Computed surface energy and mean nearest-neighbour distance for films with (311) faces

This memo reports the surface energy and mean nearest-neighbour distance of 9 films with (311) faces. All values were calculated with EAM using LAMMPS 22 Jul 2025.

| crystal | crystal structure | film | surface energy (J/m²) | mean nearest-neighbour distance (Å) |
|---|---|---|---|---|
| Ru(311) | fcc | 4.6 Å | 2.95 | 2.660 |
| W(311) | bcc | 13.9 Å | 2.86 | 2.685 |
| Nb(311) | bcc | 5.5 Å | 2.25 | 2.476 |
| Ni(311) | fcc | 9.4 Å | 1.97 | 2.448 |
| Au(311) | fcc | 11.1 Å | 1.50 | 2.739 |
| Cu(311) | fcc | 14.0 Å | 1.41 | 2.523 |
| Al(311) | fcc | 6.1 Å | 1.02 | 2.837 |
| Ag(311) | fcc | 12.2 Å | 0.76 | 2.853 |
| Mg(311) | fcc | 9.5 Å | 0.45 | 3.147 |

In general, crystals with a higher surface energy have a smaller mean nearest-neighbour distance, although the relation is not strict. One exception is Ru(311), compared with Ni(311). Although the surface energy of Ru(311) is higher (2.95 J/m² against 1.97 J/m²), its mean nearest-neighbour distance (2.660 Å) is larger than that of Ni(311) (2.448 Å).